Elastic constant C12, longitudinal speed of sound and maximum zone-centre phonon frequency without LO shift, computed for crystals of two elements

The following table gives elastic constant C12, longitudinal speed of sound and maximum zone-centre phonon frequency without LO shift for 15 crystals of two elements, as calculated by UPET at the PET-OMat-S level.

```
crystal    structure  C12 (GPa)  longitudinal speed of sound (km/s)  max. phonon at Γ, no LO shift (cm⁻¹)
Tl2Te5          I4/m        3.9                                 2.2                                   143
SrHg       CsCl type       16.4                                 2.7                                    82
LaS        rock salt       25.1                                 4.6                                   251
Sc4Te3          R-3m       29.9                                 4.3                                   218
Si5Sn3         P-43m       42.3                                 5.3                                   411
Cd7Pd3         Im-3m       52.4                                 2.9                                   181
NbGe3          Pm-3n       61.8                                 4.7                                   256
In2S3           R-3c       63.3                                 4.6                                   317
CrFe3           R-3m       65.4                                 4.7                                   244
HfFe2    cubic Laves       77.5                                 4.2                                   341
PtSn       NiAs type      106.8                                 3.7                                   180
Al2Ru         I4/mmm      117.2                                 7.1                                   433
CoAu3     Cu3Au type      125.8                                 3.1                                   152
Cu3Pt     Cu3Au type      150.9                                 4.5                                   225
HfIr2    cubic Laves      199.5                                 4.5                                   256
```

In most cases, the higher the longitudinal speed of sound, the higher the maximum zone-centre phonon frequency without LO shift. The tendency does not hold for CrFe3 compared with HfFe2. Although CrFe3 has the higher longitudinal speed of sound (4.7 km/s, against 4.2 km/s for HfFe2), its maximum zone-centre phonon frequency without LO shift of 244 cm⁻¹ is lower than the 341 cm⁻¹ of HfFe2. The highest longitudinal speed of sound in the table is that of Al2Ru (7.1 km/s), the lowest that of Tl2Te5 (2.2 km/s).